### Calculated mean nearest-neighbour distance, density and density of states near the Fermi level of crystals that contain copper

Calculations with TM in VASP gave the mean nearest-neighbour distance, density and density of states near the Fermi level of 10 crystals that contain copper, which are collected in this table. Unlike the other columns, the mean atomic mass followed directly from the chemical formula.

| crystal | mean nearest-neighbour distance (Å) | mean atomic mass (u) | density (g/cm³) | DOS within 0.2 eV of the Fermi level (states/eV per atom) |
|---|---|---|---|---|
| CuPt2 (I4/mmm) | 2.6261 | 151.2 | 18.148 | 1.21 |
| AlCuPd2 (P4/mmm) | 2.6192 | 75.8 | 9.370 | 0.19 |
| SmCuO3 (cubic perovskite) | 2.0535 | 52.4 | 7.971 | 1.48 |
| NiCuAg2Sn2 (Immm) | 2.6511 | 95.9 | 9.183 | 0.44 |
| In2Cu2SnSb (P-4m2) | 2.7314 | 99.5 | 7.854 | 0.33 |
| CuAu2 (I4/mmm) | 2.6718 | 152.5 | 16.678 | 0.27 |
| CuPd2Sn (P4/mmm) | 2.7571 | 98.8 | 10.855 | 0.39 |
| YCuO3 (cubic perovskite) | 2.0359 | 40.1 | 6.260 | 0.21 |
| Cu3PSe4 (P-43m) | 2.3394 | 67.2 | 5.527 | 0.31 |
| AlCuPt2 (P4/mmm) | 2.6336 | 120.2 | 14.701 | 0.19 |

Sorting the crystals by density of states near the Fermi level did not bring the mean nearest-neighbour distances into any clear order.